The table lists 11 point defects in crystals that contain indium with their maximum gap near the Fermi level, change in volume per atom and distance to the site's neighbours. I calculated all values with PBEsol in VASP.

| crystal | crystal structure | defect | max. gap near the Fermi level (eV) | change in volume (%) | mean distance to neighbours (Å) |
|---|---|---|---|---|---|
| In2Ge2O7 | C2/m | Sb-doped, cell of 33 atoms | 1.58 | 2.494 | 1.93 |
| AlIn3As4 | P-43m | Ti-doped, cell of 32 atoms | 0.52 | -0.734 | 2.51 |
| Ga3InN4 | P3m1 | 6.25% C | 0.61 | 0.633 | 1.98 |
| YScInN3 | I4mm | 16.7% O | 0.69 | 1.073 | 2.36 |
| AlInO3 | R32 | N-doped, cell of 40 atoms | 1.47 | 0.473 | 2.05 |
| CaIn2O4 | spinel | La-doped, cell of 28 atoms | 1.92 | 2.580 | 2.27 |
| GaInN2 | P3m1 | 6.25% C, +2.4% biaxial strain in the (0001) plane | 0.24 | 0.429 | 2.02 |
| InAlN2 | I-42d | Hg-doped, cell of 40 atoms | 0.67 | 2.513 | 2.23 |
| Sc3In2N5 | R-3m | 6.67% C | 0.98 | 0.749 | 2.27 |
| In2CS | P3m1 | 12.5% Ti, +1% biaxial strain in the (0001) plane | 0.53 | -1.213 | 2.10 |
| Al3Ga2InN6 | P3m1 | S-doped, cell of 36 atoms | 0.70 | 4.437 | 2.29 |

Where the maximum gap near the Fermi level is larger, the change in volume per atom is usually larger too. N-doped AlInO3 and Hg-doped InAlN2 do not fit the tendency. With 1.47 eV against 0.67 eV, N-doped AlInO3 has the larger maximum gap near the Fermi level, while its change in volume per atom of 0.473 % is smaller than the 2.513 % of Hg-doped InAlN2. With maximum gaps near the Fermi level of 0.69 eV and 0.70 eV, YScInN3 with 16.7% O and S-doped Al3Ga2InN6 are almost alike. Their changes in volume per atom, 1.073 % and 4.437 %, are not.